## Outward shift of the neighbours, defect formation energy and maximum shift of a host atom in a set of antimony vacancies in crystals that contain antimony

Each row is one of 11 antimony vacancies in crystals that contain antimony. The outward shift of the neighbours, defect formation energy and maximum shift of a host atom come from calculations with PBEsol. The program was the unnamed code.

| crystal | crystal structure | defect | mean outward shift of neighbours (Å) | defect formation energy (eV) | max. shift of a host atom (Å) |
|---|---|---|---|---|---|
| SrPtSb | P-6m2 | Sb vacancy, +0.75% biaxial strain in the (0001) plane, cell of 23 atoms | 0.189 | 3.0 | 0.19 |
| NiSbSe | P2_13 | Sb vacancy, cell of 23 atoms | 0.062 | 1.8 | 0.11 |
| Pa3Sb4 | I-43d | Sb vacancy, cell of 27 atoms | 0.029 | 3.1 | 0.27 |
| Th2SbN2 | I4/mmm | Sb vacancy, −2% biaxial strain in the (001) plane, cell of 24 atoms | -0.025 | 1.3 | 0.11 |
| Mg6GaSb | Pmm2 | Sb vacancy, cell of 31 atoms | -0.059 | 1.3 | 0.16 |
| GaIn3Sb3P | Pmm2 | Sb vacancy (site 1 of 3), cell of 31 atoms | -0.241 | 2.1 | 0.74 |
| ZnSnSbAs | R3m | Sb vacancy, cell of 27 atoms | -0.242 | 1.1 | 0.49 |
| CsMnSb | P4/nmm | Sb vacancy, cell of 23 atoms | -0.261 | 3.4 | 0.33 |
| Al6Sb3AsP2 | Pmm2 | Sb vacancy (site 3 of 3), cell of 47 atoms | -0.322 | 2.7 | 0.69 |
| Al4Ga2Sb5As | P3m1 | Sb vacancy (site 2 of 5), cell of 35 atoms | -0.556 | 2.9 | 0.81 |
| Al3Ga4Sb7 | R3m | Sb vacancy (site 3 of 7), cell of 41 atoms | -0.557 | 3.0 | 0.85 |

Here outward shift of the neighbours and maximum shift of a host atom mostly move in opposite directions. A larger outward shift of the neighbours usually comes with a smaller maximum shift of a host atom. The Sb vacancy in SrPtSb is an exception. Its outward shift of the neighbours is larger than that of the Sb vacancy in Th2SbN2 (0.189 Å against -0.025 Å). Yet its maximum shift of a host atom is larger: 0.19 Å against 0.11 Å.

We treat neutral defects only. Their energies refer to exchange of atoms with the pure elements.